Calculated volume per atom, bulk modulus and formation energy of crystals that contain tellurium

We calculate the volume per atom, bulk modulus and formation energy of 11 crystals that contain tellurium. We use PBEsol and run the calculations in the unnamed code. The table below shows the results.

```
crystal              volume per atom (Å³)  bulk modulus (GPa)  formation energy (eV/atom)
Mg2Cd2TeS3 (Cm)                    25.802                  52                      -0.895
KNaAl2Te4 (I422)                   29.582                  23                      -0.702
KNaAlGaTe4 (I222)                  29.450                  23                      -0.656
Mg2Hg2TeSe3 (R3m)                  29.081                  45                      -0.610
AlCuTe2 (I-42d)                    26.829                  58                      -0.291
Cd3PbTe4 (Pm-3m)                   28.539                  52                      -0.262
HgCdTe2 (P-4m2)                    34.348                  42                      -0.260
Cu2HgGeTeSeS2 (Cm)                 22.260                  67                      -0.222
CdAg2SnTe3S (Cm)                   30.244                  47                      -0.191
GeSn2Te4 (C2/m)                    30.142                  36                      -0.152
AlGa2Cd3Bi3Te3 (Cm)                32.917                  41                      -0.142
```

The bulk modulus and the volume per atom tend to move in opposite directions. A higher bulk modulus usually goes with a smaller volume per atom. An exception is HgCdTe2 against KNaAl2Te4. Its bulk modulus is higher (42 GPa against 23 GPa), yet its volume per atom is larger (34.348 Å³ against 29.582 Å³).